### Calculated band gaps of crystals of space group R3m that contain oxygen

In CP2K, with PBE+D3(BJ), the band gaps were calculated for 14 crystals of space group R3m that contain oxygen, and the table reports the results. All calculations start from structures previously relaxed with PBE. Mean atomic masses in the table follow directly from the formulas and are not results of the calculations.

| crystal | band gap (eV) | mean atomic mass (u) |
|---|---|---|
| In4CdAs4O | 0.000 | 88.74 |
| ZnCdO2 | 0.000 | 52.45 |
| GaInCdO4 | 0.555 | 51.56 |
| Zn3Cd2O5 | 0.000 | 50.10 |
| Zn4SnO5 | 0.000 | 46.02 |
| Zn4CdO5 | 0.165 | 45.39 |
| InGaZnO4 | 1.053 | 44.85 |
| GaInCuO4 | 0.000 | 44.58 |
| Zn3GaInO6 | 0.938 | 43.33 |
| Zn3Ga2O6 | 0.884 | 39.23 |
| MgZn4O5 | 0.912 | 36.58 |
| KBrO3 | 3.839 | 33.40 |
| ZnAlGaO4 | 1.735 | 32.30 |
| Al2O3 | 4.033 | 20.39 |

Where the mean atomic mass is higher, the band gap is usually smaller. Compare GaInCdO4 and GaInCuO4. Although the mean atomic mass of GaInCdO4 is higher (51.56 u against 44.58 u), its band gap (0.555 eV) is larger than the 0.000 eV of GaInCuO4. Averaged over the 5 crystals that contain cadmium, the band gap comes to 0.144 eV. For the others the mean is 1.488 eV.

These results do not show whether each crystal can be made. Some are known only on paper.